**Change in volume per atom, density of states near the Fermi level and distance to the site's neighbours for a set of point defects in crystals that contain zinc**

The table below lists the change in volume per atom, density of states near the Fermi level and distance to the site's neighbours of 16 point defects in crystals that contain zinc. I calculate all values with PBE in the unnamed code.

| crystal | crystal structure | defect | change in volume (%) | DOS within 0.4 eV of the Fermi level (states/eV per atom) | mean distance to neighbours (Å) |
|---|---|---|---|---|---|
| MnZn | CsCl type | Al-doped, cell of 32 atoms | 0.08 | 0.66 | 2.6283 |
| LaZn | CsCl type | Sr-doped, cell of 32 atoms | 0.61 | 0.98 | 3.3144 |
| ZnNiSn2 | P-3m1 | 11.1% Ag, −2% biaxial strain in the (0001) plane | 0.92 | 0.39 | 2.8137 |
| Y2ZnPt | P4/mmm | Al-doped, cell of 32 atoms | 0.24 | 0.61 | 3.2902 |
| BaZnCuAs2 | I-4m2 | Sr-doped, cell of 25 atoms | -1.17 | 0.39 | 3.7040 |
| Ca3ZnCu2O6 | P2/m | 4.17% N | 0.21 | 0.21 | 1.9033 |
| Zn3Sn | Pmmn | 8.33% Ga | 1.20 | 0.34 | 2.8824 |
| ZnSiAs2 | R3m | Ag-doped, cell of 28 atoms | 0.84 | 0.23 | 2.5071 |
| Zn2Al5 | C2/m | Ga-doped, +1.5% biaxial strain in the (001) plane, cell of 35 atoms | 0.17 | 0.37 | 2.8825 |
| LaZnSbS | P4/nmm | Zr-doped, cell of 32 atoms | -1.17 | 0.12 | 2.5021 |
| ZnPb | CsCl type | Cd-doped, cell of 32 atoms | 1.01 | 0.47 | 3.2635 |
| ZnAg6Si | Pmm2 | In-doped, cell of 32 atoms | 2.00 | 0.29 | 2.9665 |
| Mg2ZnAg | Heusler | Cu-doped, cell of 32 atoms | -1.06 | 0.28 | 2.8084 |
| ZnAgPt2 | P4/mmm | Au-doped, cell of 32 atoms | 0.04 | 0.38 | 2.8889 |
| Zn3Ag3Sn2 | Pmm2 | Cd-doped, cell of 32 atoms | -0.32 | 0.31 | 3.0002 |
| ZnNiSe2 | R-3m | In-doped, −1.6% biaxial strain in the (0001) plane, cell of 28 atoms | 1.78 | 0.60 | 2.8104 |

Here the density of states near the Fermi level and the change in volume per atom seem unrelated, at least in any way the table makes clear.